Results for crystals that contain indium: elastic constant C13, elastic constant C44, bulk modulus and static permittivity

The table lists the elastic constant C13, elastic constant C44, bulk modulus and static permittivity of 12 crystals that contain indium, calculated with PBEsol in VASP 6.6.1.

| crystal | structure | C13 (GPa) | C44 (GPa) | bulk modulus (GPa) | static relative permittivity |
|---|---|---|---|---|---|
| AlInO3 | R-3 | 116.95 | 81.8 | 199 | 12.11 |
| ScInBi2O6 | R-3 | 43.96 | 45.6 | 98 | 41.82 |
| Al5InP6 | P31m | 44.36 | 34.1 | 83 | 11.10 |
| LuGa2InO6 | P-3m1 | 143.24 | 100.2 | 187 | 15.66 |
| InBO3 | R-3c | 114.39 | 67.9 | 166 | 10.06 |
| Sc2Al2InN5 | R-3m | 95.84 | 137.1 | 221 | 33.02 |
| AlInO3 | R3m | 132.09 | 105.3 | 197 | 10.23 |
| GaInBi2O6 | P-6m2 | 127.42 | 67.6 | 148 | 54.47 |
| Al2Ga3InP6 | P-4m2 | 61.08 | 58.8 | 82 | 12.33 |
| Li2LuInO4 | I-4m2 | 72.50 | 73.3 | 102 | 23.66 |
| Sc2AlInN4 | R3m | 99.83 | 121.0 | 213 | 38.03 |
| Al3In2P5 | R3m | 43.21 | 34.2 | 78 | 11.73 |

The highest static permittivity in the table is found for GaInBi2O6 (54.47), the lowest for InBO3 (10.06). Within this set, the static permittivity cannot be inferred from the elastic constant C44, as no clear relation between them is seen.